### Calculated band gaps of crystals of space group Imm2 that contain oxygen

Calculations with r2SCAN in VASP give the band gaps for the 7 crystals of space group Imm2 that contain oxygen in the table below. Before these calculations, the structures were relaxed with a different method, PBE. Note the difference in origin: the mean atomic mass follows from the formula, while the other values were calculated.

```
crystal    mean atomic mass (u)  band gap (eV)
MgZn2O3                      34          1.894
LiTiFeO4                     25          1.947
Ti2NbWO8                     42          0.000
BaHfAl2O6                    47          4.392
BaZrAl2O6                    38          3.771
CaHfAl2O6                    37          4.638
SrHfAl2O6                    42          4.521
```

Of all the crystals in the table, CaHfAl2O6 has the largest band gap, 4.638 eV, and Ti2NbWO8 the smallest, 0.000 eV. We find no clear connection between the mean atomic mass and the band gap of these crystals. A clear trend appears in CaHfAl2O6 4.638 eV, SrHfAl2O6 4.521 eV, BaHfAl2O6 4.392 eV: as one element moves down its group, the band gap goes down at each step.